Films that contain tin: calculated minimum direct gap, ionisation energy, electron affinity and surface energy

For 11 films that contain tin, the minimum direct gap, ionisation energy, electron affinity and surface energy given below were obtained from PBE calculations performed with GPAW.

```
crystal	crystal structure	film	minimum direct gap (eV)	ionisation energy (eV)	electron affinity (eV)	surface energy (J/m²)
SnPb2Se2S(11-20)	P3m1	6.5 Å	0.755	4.42	3.90	0.361
SiSn2C(11-20)	P3m1	3.9 Å	0.409	4.53	4.13	0.490
Sn2TeSe(11-20)	R-3m	8.8 Å	0.764	4.59	3.91	0.186
TiSnPb2O6(010)	Amm2	8.0 Å	2.326	5.37	3.15	0.498
Ge2SnTe2Se(010)	Cm	8.5 Å	0.787	4.72	3.97	0.147
SnSiO4(110)	I4_1/amd	9.3 Å	1.788	7.88	6.09	0.948
ZnSnAsP(11-20)	R3m	8.3 Å	0.416	4.90	4.53	0.516
ZnSnN2(11-20)	R3m	6.8 Å	0.296	5.21	4.94	1.161
SnS2(110)	Fd-3m	7.9 Å	0.914	5.79	4.88	0.374
K2Sn2SbAs(11-20)	P3m1	8.7 Å	0.666	2.53	1.87	0.307
Si2GeSnC2(11-20)	P3m1	7.1 Å	0.146	4.34	4.20	0.847
```

For most of the crystals, a higher surface energy goes together with a larger electron affinity. One departure from the trend involves TiSnPb2O6(010) and Ge2SnTe2Se(010): TiSnPb2O6(010) has the higher surface energy of the two (0.498 J/m² versus 0.147 J/m²) but the smaller electron affinity (3.15 eV versus 3.97 eV). Another departure concerns Si2GeSnC2(11-20), whose surface energy of 0.847 J/m² exceeds the 0.374 J/m² of SnS2(110), while its electron affinity of 4.20 eV is smaller than the 4.88 eV obtained for SnS2(110).